Data on crystals that contain germanium: mean nearest-neighbour distance and longitudinal speed of sound

Calculations with SevenNet-l3i5+D3(BJ) in SevenNet 0.13.0 gave the mean nearest-neighbour distance and longitudinal speed of sound listed here for 11 crystals that contain germanium. The column of mean atomic mass is derived from the formula alone and involves no calculation.

```
crystal      structure  mean nearest-neighbour distance (Å)  longitudinal speed of sound (km/s)  mean atomic mass (u)
Zr2NiPtGe2       P-4m2                                 2.56                                4.82                 96.91
GeSn3Bi4O14       R-3m                                 2.09                                5.62                 67.67
GeSnBi2O7         Imma                                 2.06                                5.70                 65.57
Li2CdGeSe4       I-42m                                 2.44                                3.51                 64.35
Co4SiGe3            R3                                 2.34                                5.80                 60.21
HfGeO4            Cmmm                                 1.94                                6.81                 52.52
Hf2SiGeO8        I-4m2                                 1.76                                6.93                 48.81
ZrHfSiGeO8          Pm                                 1.91                                7.59                 41.54
SiGeSn2O8          I-4                                 1.79                                6.24                 38.84
SiGeSn2O8        I-4m2                                 1.77                                7.27                 38.84
Mg2SiGeN4           Pc                                 1.84                                8.67                 25.67
```

Of all entries, Mg2SiGeN4 has the highest longitudinal speed of sound (8.67 km/s) and Li2CdGeSe4 the lowest (3.51 km/s). The longitudinal speed of sound and the mean atomic mass tend to move in opposite directions: a higher longitudinal speed of sound usually goes with a lower mean atomic mass. GeSn3Bi4O14 and Li2CdGeSe4 go against this tendency. The longitudinal speed of sound of GeSn3Bi4O14 is higher (5.62 km/s against 3.51 km/s), yet its mean atomic mass is higher: 67.67 u against 64.35 u. The mean longitudinal speed of sound is 7.08 km/s for the 6 crystals that contain silicon and 5.29 km/s for the others.